**Computed maximum atomic spin moment, change in volume per atom and distance to the site's neighbours for a set of point defects in crystals that contain cobalt**

We calculated the maximum atomic spin moment, change in volume per atom and distance to the site's neighbours of 11 point defects in crystals that contain cobalt with LDA in VASP. The results are collected in the table below.

| crystal | crystal structure | defect | max. spin moment of an atom (μB) | change in volume (%) | mean distance to neighbours (Å) |
|---|---|---|---|---|---|
| MnCo2Si | Heusler | 25% Fe | 2.64 | -0.663 | 2.38 |
| FeCoC2O6 | R-3 | Cr-doped, cell of 40 atoms | 3.55 | -0.155 | 1.98 |
| HfMnCoNi | F-43m | 12.5% Fe | 2.93 | -0.077 | 2.55 |
| Al6Co | R-3m | Ga-doped, cell of 28 atoms | 0.37 | -0.069 | 2.41 |
| Co2Pd | CdI2 type | Fe-doped, cell of 27 atoms | 2.54 | 0.148 | 2.54 |
| Fe3CoB2 | Fmm2 | 16.7% Mn, +1.6% biaxial strain in the (010) plane | 1.63 | 0.359 | 2.44 |
| Fe3Co | R-3m | 12.5% Zn | 2.18 | 0.378 | 2.43 |
| CoPdO2 | R-3m | 25% Fe | 0.86 | 0.421 | 1.88 |
| In2CoNi | P4/mmm | 12.5% Al | 0.49 | 1.855 | 2.77 |
| Fe2CoNiB4 | Pm | 6.25% Al | 0.54 | 3.472 | 2.19 |
| CoSi | CsCl type | 12.5% In | 0.00 | 9.761 | 2.60 |

- In general, the maximum atomic spin moment is smaller where the change in volume per atom is larger, although there are exceptions.
- Fe3Co with 12.5% Zn and Ga-doped Al6Co do not follow this tendency. Fe3Co with 12.5% Zn has the larger change in volume per atom (0.378 % against -0.069 %), but its maximum atomic spin moment is larger (2.18 μB against 0.37 μB).
- Cr-doped FeCoC2O6 has the largest maximum atomic spin moment, 3.55 μB. CoSi with 12.5% In has the smallest, 0.00 μB.